### Crystals that contain vanadium: maximum atomic spin moment and mean nearest-neighbour distance

We report calculated maximum atomic spin moment and mean nearest-neighbour distance for 11 crystals that contain vanadium. Calculations used PBEsol in GPAW 26.7.0.

```
crystal    structure  max. spin moment of an atom (μB)  mean nearest-neighbour distance (Å)
SrV2P4O14        P-1                             1.815                               1.6237
MgV2ZnF10         C2                             1.811                               1.9223
VGaGeC          P3m1                             1.482                               2.1084
TaV2C3         P-62c                             0.632                               2.1421
VCo2Si       Heusler                             0.967                               2.4326
VMnAs         P4/nmm                             2.271                               2.4584
VMnSbAs         P3m1                             2.645                               2.5186
TiTa2VGe4       P2/m                             0.769                               2.5376
KVS2             R3m                             1.786                               2.5918
VPt        CsCl type                             1.479                               2.6705
Li3VTe4        Pm-3m                             3.077                               2.9422
```

Mean nearest-neighbour distance and maximum atomic spin moment show no systematic correlation here. The largest maximum atomic spin moment is found for Li3VTe4, the smallest maximum atomic spin moment for TaV2C3. VCo2Si and VMnAs have nearly equal mean nearest-neighbour distance (2.4326 Å and 2.4584 Å) but clearly different maximum atomic spin moment (0.967 μB and 2.271 μB).